# Results for crystals of three elements: volume per atom, transverse speed of sound and shear modulus

Calculations with PBE in the unnamed code give the volume per atom, transverse speed of sound and shear modulus for each of the 9 crystals of three elements in the table.

```
crystal   structure  volume per atom (Å³)  transverse speed of sound (km/s)  shear modulus (GPa)
RbKBr2       P4/mmm                 34.95                               1.4                  6.5
ZnHg2Se3         C2                 27.24                               1.1                  9.0
InAlSb2       P-4m2                 33.11                               2.2                 23.7
GaAlP2          R3m                 20.89                               3.9                 48.9
Mg2SnO4        Pbam                 11.51                               4.0                 76.8
NiPtW2         Pmmm                 14.59                               2.3                 95.6
GeSnO4         Cmmm                 11.13                               4.0                 99.1
HfSiO4     I4_1/amd                 11.07                               3.9                103.6
Mn3GaC        Pm-3m                 11.03                               4.0                120.8
```

If we take only the 3 crystals that contain oxygen, the mean transverse speed of sound is 4.0 km/s. The crystals outside this group give a mean of 2.5 km/s. The volume per atom mostly runs against the transverse speed of sound: crystals with a higher transverse speed of sound generally show a smaller volume per atom. Not every pair follows the tendency. Mg2SnO4 has the higher transverse speed of sound (4.0 km/s, compared with 3.9 km/s for HfSiO4), yet its volume per atom is larger (11.51 Å³, compared with 11.07 Å³).